**Substitution energy, change in volume per atom, distance to the site's neighbours and density of states near the Fermi level of zirconium-doped crystals**

The values of substitution energy, change in volume per atom, distance to the site's neighbours and density of states near the Fermi level below were calculated, not measured. They cover 9 zirconium-doped crystals and were obtained with PBEsol in VASP.

```
crystal    crystal structure                      defect  substitution energy (eV)  change in volume (%)  mean distance to neighbours (Å)  DOS within 0.4 eV of the Fermi level (states/eV per atom)
HfTi2N3               I4/mmm  Zr-doped, cell of 30 atoms                      0.27                   0.3                             2.19                                                      0.383
TaV2             cubic Laves  Zr-doped, cell of 24 atoms                      0.62                   1.1                             3.00                                                      1.338
V                        bcc  Zr-doped, cell of 32 atoms                      0.90                   1.9                             2.68                                                      1.582
NbSiAs                P4/nmm  Zr-doped, cell of 24 atoms                     −0.47                   1.3                             2.72                                                      0.243
HfZn2            cubic Laves  Zr-doped, cell of 24 atoms                     −0.22                   0.3                             3.04                                                      0.912
Hf                       hcp  Zr-doped, cell of 36 atoms                      0.00                   0.1                             3.13                                                      0.894
ScAl               CsCl type  Zr-doped, cell of 32 atoms                      0.28                   0.0                             2.91                                                      0.515
HfAl3                 I4/mmm  Zr-doped, cell of 32 atoms                     −0.38                   0.2                             2.89                                                      0.271
Ti7Nb3Si6              P-62m  Zr-doped, cell of 32 atoms                     −0.24                   1.0                             3.04                                                      0.763
```

The highest substitution energy belongs to Zr-doped V. The lowest belongs to Zr-doped NbSiAs. Crystals with a higher substitution energy mostly have a higher density of states near the Fermi level as well. One exception involves Zr-doped ScAl and Zr-doped HfZn2. Of the two, Zr-doped ScAl has the higher substitution energy, 0.28 eV to −0.22 eV. Its density of states near the Fermi level, at 0.515 states/eV per atom, is lower than the 0.912 states/eV per atom of Zr-doped HfZn2.